# Crystals of three elements: minimum direct gaps

The values of minimum direct gaps in this table are calculated, not measured. They come from HISS+SOC runs in the unnamed code for 9 crystals of three elements. The crystal structures had been relaxed with HSE06 before these calculations. The mean atomic mass needs no calculation. The formula fixes it.

| crystal | structure | minimum direct gap (eV) | mean atomic mass (u) |
|---|---|---|---|
| GaAlSb2 | I-42d | 1.618 | 85.1 |
| GaAlAs2 | I-42d | 2.234 | 61.6 |
| CdSiP2 | I-42d | 2.278 | 50.6 |
| Mg2SbN3 | Cmc2_1 | 3.562 | 35.4 |
| Ca2PtO4 | Pbam | 4.193 | 48.5 |
| Hf2CN4 | P-3m1 | 4.383 | 60.7 |
| BaTiO3 | Amm2 | 5.067 | 46.6 |
| NbGaO4 | P2/c | 5.753 | 37.8 |
| CaSnO3 | R-3 | 6.096 | 41.4 |

Crystals with a higher mean atomic mass mostly have a smaller minimum direct gap. The tendency has exceptions. Compare BaTiO3 with Mg2SbN3. The mean atomic mass of BaTiO3 is higher, at 46.6 u versus 35.4 u. Its minimum direct gap, at 5.067 eV versus 3.562 eV, is larger all the same.